Surface energy and net spin moment per atom of films with (110) faces

For 15 films with (110) faces, the surface energy and net spin moment per atom were calculated with PBE using FLEUR, and the results are given below.

```
crystal       crystal structure    film  surface energy (J/m²)  net moment per atom (μB)
Fe(110)                     bcc   8.0 Å                    2.5                      2.46
Ta2CoMo(110)            Heusler   4.5 Å                    2.4                      0.00
BeFeNi2(110)             P4/mmm   7.2 Å                    2.4                      0.81
FeNi(110)                P4/mmm  10.7 Å                    2.4                      1.68
Ni(110)                     fcc  11.2 Å                    2.3                      0.68
Mn2RuSi(110)              F-43m   4.1 Å                    2.3                      2.07
FeCo(110)             CsCl type  12.1 Å                    2.3                      2.25
FeNi2(110)               I4/mmm   3.6 Å                    2.3                      1.47
AlFe3(110)                Fm-3m   8.1 Å                    2.2                      1.67
AlFe(110)             CsCl type   6.1 Å                    2.0                      0.84
Al2CoRh(110)             P4/mmm   8.3 Å                    2.0                      0.06
Mn2ZnAl(110)             P4/mmm   7.7 Å                    1.8                      1.45
Mn2NiAu(110)             P4/mmm   4.2 Å                    1.3                      2.26
MnO(110)              rock salt   9.4 Å                    1.1                      2.38
CrAu4(110)                 I4/m  13.8 Å                    1.0                      0.80
```

- Fe(110) has the largest net spin moment per atom, 2.46 μB, while Ta2CoMo(110) has the smallest, 0.00 μB.
- The net spin moment per atom and the surface energy show no clear relation in this table.
- The net spin moment per atom hardly differs between FeCo(110) (2.25 μB) and Mn2NiAu(110) (2.26 μB), while the surface energy does: 2.3 J/m² against 1.3 J/m².
- Of the crystals, 4 contain manganese. Their mean net spin moment per atom is 2.04 μB, compared with 1.16 μB for the remainder.